## Table of change in volume per atom and distance to the site's neighbours for point defects in crystals that contain iron

Calculations with MACE-MPA-0 in MACE give the change in volume per atom and distance to the site's neighbours of the 11 point defects in crystals that contain iron shown in the table.

| crystal | crystal structure | defect | change in volume (%) | mean distance to neighbours (Å) |
|---|---|---|---|---|
| Fe | hcp | 4.17% W | 8.0 | 2.5453 |
| AlFe3H | Pm-3m | 25% Cd | 4.4 | 2.6847 |
| FeNiB2 | Pmn2_1 | S-doped, cell of 32 atoms | 2.9 | 2.2040 |
| Fe3Ni4Pd2Pt3 | Pmm2 | 25% Mn | 1.7 | 2.7060 |
| FeNi3 | I4/mmm | Pt-doped, cell of 32 atoms | 1.6 | 2.5685 |
| LiFeAs | P4/nmm | 25% Ga | 1.3 | 2.7350 |
| FeCoPd2 | Pmmm | Mn-doped, cell of 32 atoms | 0.4 | 2.7235 |
| Fe2SiGe | P-6m2 | As-doped, cell of 36 atoms | 0.4 | 2.3990 |
| Fe3CoNi3Pt5 | P2/m | 16.7% Al | 0.2 | 2.6728 |
| Fe2As | P4/nmm | Mn-doped, cell of 24 atoms | 0.0 | 2.5477 |
| Fe3Sn | P6_3/mmc | 16.7% Zn | −2.3 | 2.6523 |

Of all entries, LiFeAs with 25% Ga has the largest distance to the site's neighbours (2.7350 Å) and S-doped FeNiB2 the smallest (2.2040 Å). Plotting the change in volume per atom against the distance to the site's neighbours for these entries gives no recognizable trend. Although the distance to the site's neighbours of Fe with 4.17% W (2.5453 Å) nearly equals that of Mn-doped Fe2As (2.5477 Å), the change in volume per atom differs clearly, 8.0 % for Fe with 4.17% W and 0.0 % for Mn-doped Fe2As.